I used GPAW 26.7.0 with HSE06@PBE to calculate the electron affinity, minimum direct gap and ionisation energy for 6 films with (11-20) faces. The table gives the values I obtained. Before these calculations, I had relaxed the crystal structures with LDA.

| crystal | crystal structure | film | electron affinity (eV) | minimum direct gap (eV) | ionisation energy (eV) |
|---|---|---|---|---|---|
| HfSiC2(11-20) | P3m1 | 8.3 Å | 2.2 | 2.159 | 4.2 |
| Zn2TeSe(11-20) | P3m1 | 6.1 Å | 3.2 | 3.075 | 6.1 |
| SrHfN2(11-20) | R-3m | 9.9 Å | 1.6 | 1.713 | 3.3 |
| AlGa2Sb3(11-20) | P3m1 | 8.6 Å | 3.8 | 1.614 | 4.9 |
| LiNbO3(11-20) | R3c | 5.1 Å | 2.3 | 5.498 | 7.8 |
| GaAlP2(11-20) | P3m1 | 5.7 Å | 4.3 | 2.202 | 6.2 |

The minimum direct gap ranges from 1.614 eV for AlGa2Sb3(11-20) to 5.498 eV for LiNbO3(11-20). Crystals with a larger minimum direct gap mostly have a higher ionisation energy as well, though this is a tendency and not a strict rule. An example that breaks the pattern is HfSiC2(11-20) compared with AlGa2Sb3(11-20). Its minimum direct gap (2.159 eV) is larger than that of AlGa2Sb3(11-20) (1.614 eV), and still its ionisation energy (4.2 eV) is lower than the 4.9 eV of AlGa2Sb3(11-20).